The table below lists the calculated density of states near the Fermi level, change in volume per atom and distance to the site's neighbours of 17 point defects in crystals that contain tungsten. All values were obtained with PBE in VASP.

```
crystal,crystal structure,defect,DOS within 0.4 eV of the Fermi level (states/eV per atom),change in volume (%),mean distance to neighbours (Å)
ZrWS4,Pc,12.5% Sb,0.52,6.8,3.053
NbAl10W,P312,10% Cd,0.46,4.5,2.908
TaW,Cmmm,12.5% Mo,0.73,-0.2,2.803
Nb2W3Mo2,Fmm2,12.5% Ta,0.59,0.4,2.770
W3Mo5,Pmmm,8.33% Nb,0.56,0.3,2.763
TaWMo2,Heusler,"Mn-doped, cell of 32 atoms",0.49,-0.9,2.737
Al5CuW2,Cmmm,"Ni-doped, +1.6% biaxial strain in the (110) plane, cell of 32 atoms",0.29,-0.2,2.720
W3MoSi5Ge3,Cm,16.7% Zn,0.27,0.0,2.680
ZrWS2,Pmm2,25% Se,0.61,3.6,2.606
WSi2,I4/mmm,"Ni-doped, cell of 27 atoms",0.33,-0.1,2.599
WMoN2,P3m1,"25% S, −1.6% biaxial strain in the (0001) plane",0.53,8.0,2.524
ZrWN2,P-6,16.7% Bi,0.20,1.9,2.376
Nb3W2C2N3,P3m1,25% B,0.26,0.9,2.253
TaWN2,Pmc2_1,25% C,0.25,0.6,2.221
WN,WC type,"Nb-doped, cell of 36 atoms",0.52,0.2,2.219
W2MoN3,Pmn2_1,16.7% O,0.36,5.0,2.207
TaW2Mo2N5,P-6m2,20% C,0.44,0.2,2.194
```

The change in volume per atom ranges from -0.9 % for Mn-doped TaWMo2 to 8.0 % for WMoN2 with 25% S. In this table, the change in volume per atom and the distance to the site's neighbours show no clear relation to each other. A mean change in volume per atom of 4.1 % is found for the 3 entries that contain zirconium, compared with 1.3 % for the rest.